**Crystals of space group P4/mmm, calculated elastic constant C11 and mean nearest-neighbour distance**

Unnamed-code calculations with PBEsol gave the elastic constant C11 and mean nearest-neighbour distance of the 15 crystals of space group P4/mmm tabulated below.

```
crystal    C11 (GPa)  mean nearest-neighbour distance (Å)
La2CuAu         92.2                                3.140
Sr6GeSN2       102.0                                2.717
GaInAg2        108.3                                2.946
InAg2Au        137.1                                2.877
PtPbTeSe       139.8                                2.855
SrMgO2         202.9                                2.389
Fe6AuPt        236.7                                2.599
MgCu3O4        270.3                                2.081
GaPd5P         271.7                                2.493
TaFePb2O6      321.6                                2.105
Al5CoRu4       327.2                                2.549
LaYAl2O6       373.1                                2.013
MnAl2Ir        378.0                                2.557
Ti2NbRu3       405.3                                2.646
NbVC2          596.0                                2.148
```

The highest elastic constant C11 belongs to NbVC2 (596.0 GPa), the lowest elastic constant C11 to La2CuAu (92.2 GPa). Crystals with a larger mean nearest-neighbour distance mostly have a lower elastic constant C11. The tendency fails for Ti2NbRu3 compared with MgCu3O4: mean nearest-neighbour distance 2.646 Å against 2.081 Å, yet elastic constant C11 405.3 GPa against 270.3 GPa, so its elastic constant C11 is higher despite its larger mean nearest-neighbour distance.